**Longitudinal speed of sound, Young's modulus and lattice parameter a of crystals with the fcc structure**

All of the numbers in the following table come from calculations with MACE-MPA-0, run in MACE. They give the longitudinal speed of sound, Young's modulus and lattice parameter a of 11 crystals with the fcc structure.

\begin{tabular}{lrrr}
\hline
crystal & longitudinal speed of sound (km/s) & Young's modulus (GPa) & a (Å) \\
\hline
La & 2.688 & 40.20 & 5.28 \\
Pb & 2.216 & 27.40 & 5.00 \\
Sn & 2.909 & 21.42 & 4.79 \\
Mg & 5.540 & 38.46 & 4.51 \\
Au & 2.985 & 55.75 & 4.17 \\
Ag & 3.437 & 71.15 & 4.16 \\
Pt & 3.913 & 138.23 & 3.98 \\
Ir & 5.808 & 584.01 & 3.86 \\
Rh & 6.412 & 383.59 & 3.84 \\
Co & 6.216 & 270.40 & 3.52 \\
Fe & 4.269 & 162.26 & 3.45 \\
\hline
\end{tabular}

As a rule of thumb for this table, a larger lattice parameter a mostly comes with a lower Young's modulus, even if not every pair of crystals follows it. We should not expect the rule to hold for every pair. For Ir and Fe, the lattice parameter a values are 3.86 Å and 3.45 Å, so Ir has the larger one, but the Young's modulus values are 584.01 GPa and 162.26 GPa, and the Young's modulus of Ir is higher. Of all the crystals listed, La has the largest lattice parameter a (5.28 Å) and Fe the smallest (3.45 Å).